Calculated density, volume per atom and minimum direct gap for crystals of four elements

The values in this table are density, volume per atom and minimum direct gap for 8 crystals of four elements, calculated in VASP at the PBEsol level. The mean atomic mass column comes from the chemical formula alone, not from the calculations.

| crystal | structure | density (g/cm³) | volume per atom (Å³) | minimum direct gap (eV) | mean atomic mass (u) |
|---|---|---|---|---|---|
| Sc3Zn2GaO8 | R-3m | 4.795 | 11.462 | 2.9 | 33.1 |
| MgAlPO5 | P2_1/c | 2.700 | 12.473 | 5.2 | 20.3 |
| KScSn2O6 | P4/mmm | 5.418 | 12.795 | 2.2 | 41.7 |
| Y3AlGa2N6 | Cm | 5.065 | 14.129 | 1.9 | 43.1 |
| Bi4BrNO4 | C2/m | 9.230 | 17.880 | 0.5 | 99.4 |
| Mg7PbTe2Se6 | Amm2 | 3.928 | 29.234 | 2.0 | 69.1 |
| Bi3SbTe4Se2 | Cm | 7.491 | 31.412 | 0.2 | 141.7 |
| RbLaAsCl | R3m | 4.239 | 32.779 | 1.7 | 83.7 |

At the top end of the volume per atom column sits RbLaAsCl with 32.779 Å³. At the bottom end sits Sc3Zn2GaO8 with 11.462 Å³. If you compare volumes per atom and mean atomic masses, the crystals with the larger volumes per atom mostly also have the higher mean atomic masses. MgAlPO5 and Sc3Zn2GaO8 are a case where the trend breaks. Although MgAlPO5 has the larger volume per atom, at 12.473 Å³ versus 11.462 Å³, its mean atomic mass is lower, at 20.3 u versus 33.1 u. Among the crystals, 4 contain oxygen. Their average volume per atom is 13.652 Å³, against 26.889 Å³ for the rest of the table.